# Calculated mean nearest-neighbour distance, ionisation energy, band gap and electron affinity of films that contain hafnium

The following table contains calculated values of the mean nearest-neighbour distance, ionisation energy, band gap and electron affinity for 17 films that contain hafnium. The calculations were carried out in VASP 6.6.1 with PBEsol.

```
crystal,crystal structure,film,mean nearest-neighbour distance (Å),ionisation energy (eV),band gap (eV),electron affinity (eV)
MgHf2O5(001),Cmcm,10.4 Å,1.954,5.43,3.637,1.80
ZrHfO4(010),P2_1/m,7.2 Å,2.006,5.85,3.511,2.34
HfSiC2(11-20),P3m1,10.1 Å,1.908,3.84,1.358,2.49
CaHfO2F2(11-20),R3m,5.5 Å,2.046,7.21,4.591,2.62
HfO2(100),Pca2_1,10.4 Å,1.994,7.20,4.117,3.08
HfSO(001),P2_13,5.6 Å,2.092,5.71,2.573,3.14
BaSrHfTiO6(100),I-4,11.4 Å,2.056,6.10,2.841,3.26
HfTeO(11-20),P3m1,3.5 Å,2.200,5.95,2.088,3.86
HfZnO3(11-20),R3c,10.6 Å,1.961,6.77,2.893,3.88
Hf2In2O7(010),C2/m,13.5 Å,1.982,7.02,2.610,4.41
HfTiO4(110),I4_1md,9.4 Å,1.887,7.60,2.931,4.67
Hf3S2O4(101),–,"9 Å, S at the surface",2.236,7.01,2.301,4.71
HfSnO4(010),P2_1/m,3.4 Å,1.980,7.80,2.827,4.97
HfWN2O2(010),Pc,15.1 Å,1.921,6.60,1.610,4.99
Hf2SO3(100),–,"10 Å, S at the surface",2.090,6.56,1.479,5.08
HfSnS4(110),Imma,10.2 Å,2.444,6.23,1.132,5.10
HfGeO4(100),Cmmm,9.8 Å,1.903,7.72,0.735,6.99
```

Crystals with a larger electron affinity mostly have a smaller band gap. HfTiO4(110) and HfSiC2(11-20) run against this tendency. Although HfTiO4(110) has the larger electron affinity (4.67 eV, compared with 2.49 eV for HfSiC2(11-20)), its band gap of 2.931 eV is larger than the 1.358 eV of HfSiC2(11-20). The tendency is also not followed by HfSnO4(010) and HfTeO(11-20). For HfSnO4(010), the electron affinity (4.97 eV) is larger than for HfTeO(11-20) (3.86 eV), but the band gap (2.827 eV) is larger than for HfTeO(11-20) (2.088 eV). The electron affinity is nearly the same for HfO2(100) and HfSO(001), at 3.08 eV and 3.14 eV. Their band gap, however, is 4.117 eV and 2.573 eV. Of the crystals listed, HfGeO4(100) has the largest electron affinity, at 6.99 eV, and MgHf2O5(001) the smallest, at 1.80 eV.